### Surface energy, electron affinity and minimum direct gap of films with (10-11) faces: calculated values

For 13 films with (10-11) faces, the surface energy, electron affinity and minimum direct gap were calculated with r2SCAN, using VASP 6.6.1. The results are collected in the following table.

<table>
<tr><th>crystal</th><th>crystal structure</th><th>film</th><th>surface energy (J/m²)</th><th>electron affinity (eV)</th><th>minimum direct gap (eV)</th></tr>
<tr><td>CaZn2Sb2(10-11)</td><td>P-3m1</td><td>13.6 Å</td><td>0.3</td><td>3.4</td><td>0.75</td></tr>
<tr><td>KSbO3(10-11)</td><td>R-3</td><td>9.1 Å</td><td>0.7</td><td>1.8</td><td>3.12</td></tr>
<tr><td>TiO2(10-11)</td><td>P6_222</td><td>7.8 Å</td><td>0.3</td><td>4.4</td><td>3.97</td></tr>
<tr><td>CdTiO3(10-11)</td><td>R-3</td><td>17.4 Å</td><td>1.2</td><td>3.2</td><td>3.26</td></tr>
<tr><td>CaMg2Sb2(10-11)</td><td>P-3m1</td><td>10.6 Å</td><td>0.8</td><td>3.9</td><td>1.41</td></tr>
<tr><td>CaZn2P2(10-11)</td><td>P-3m1</td><td>6.1 Å</td><td>1.0</td><td>3.8</td><td>1.22</td></tr>
<tr><td>BaCd2P2(10-11)</td><td>P-3m1</td><td>10.3 Å</td><td>0.4</td><td>2.4</td><td>1.40</td></tr>
<tr><td>La2SO2(10-11)</td><td>P-3m1</td><td>12.4 Å</td><td>0.6</td><td>1.7</td><td>3.34</td></tr>
<tr><td>La2O3(10-11)</td><td>P-3m1</td><td>8.9 Å</td><td>1.2</td><td>0.7</td><td>1.64</td></tr>
<tr><td>BeF2(10-11)</td><td>P6_222</td><td>10.0 Å</td><td>0.7</td><td>2.3</td><td>7.06</td></tr>
<tr><td>GaSiO3(10-11)</td><td>P-31m</td><td>10.1 Å</td><td>1.3</td><td>3.5</td><td>3.81</td></tr>
<tr><td>Rb2CO3(10-11)</td><td>P6_3/mcm</td><td>6.1 Å</td><td>0.3</td><td>0.4</td><td>3.00</td></tr>
<tr><td>MgAl2C2(10-11)</td><td>P-3m1</td><td>10.5 Å</td><td>1.6</td><td>1.8</td><td>2.07</td></tr>
</table>

In this table, knowing the minimum direct gap of a crystal said little about its surface energy.